### A comparison of distance to the site's neighbours and gap between filled and empty levels across tin-doped crystals that contain germanium

This section turns to 14 tin-doped crystals that contain germanium, whose distance to the site's neighbours and gap between filled and empty levels were computed with PBEsol as implemented in GPAW and are listed in the table that follows.

```
crystal     crystal structure                      defect  mean distance to neighbours (Å)  gap between filled and empty levels (eV)
Ge3N4                   Fd-3m  Sn-doped, cell of 28 atoms                            2.110                                      1.61
Zn2SiGeP4                 I-4  Sn-doped, cell of 32 atoms                            2.475                                      1.06
SiGe                     Imm2  Sn-doped, cell of 32 atoms                            2.537                                      0.30
Si5Ge3                   Pmm2  Sn-doped, cell of 32 atoms                            2.547                                      0.25
Si2Ge                      Cm  Sn-doped, cell of 36 atoms                            2.553                                      0.42
Si2Ge3                    R3m  Sn-doped, cell of 30 atoms                            2.553                                      0.34
ZnGeP2                  I-42d  Sn-doped, cell of 32 atoms                            2.567                                      0.00
Si3Ge5                   P3m1  Sn-doped, cell of 48 atoms                            2.568                                      0.13
SiGe3                    P3m1  Sn-doped, cell of 36 atoms                            2.573                                      0.00
Ge                   P6_3/mmc  Sn-doped, cell of 36 atoms                            2.599                                      0.00
CdGeAs2                 I-42d  Sn-doped, cell of 32 atoms                            2.686                                      0.00
MnTl2GeTe4              I-42m  Sn-doped, cell of 32 atoms                            2.784                                      0.00
Li2GePbSe4                I-4  Sn-doped, cell of 32 atoms                            2.871                                      0.38
Ba2Ge                    Pnma  Sn-doped, cell of 24 atoms                            3.608                                      0.00
```

The distance to the site's neighbours and the gap between filled and empty levels tend to run in opposite directions here: a larger distance to the site's neighbours usually goes together with a smaller gap between filled and empty levels. The comparison between Sn-doped Li2GePbSe4 and Sn-doped ZnGeP2 does not fit this picture. The distance to the site's neighbours of Sn-doped Li2GePbSe4 is 2.871 Å, larger than the 2.567 Å of Sn-doped ZnGeP2, but the gap between filled and empty levels of Sn-doped Li2GePbSe4 is larger, at 0.38 eV compared with 0.00 eV.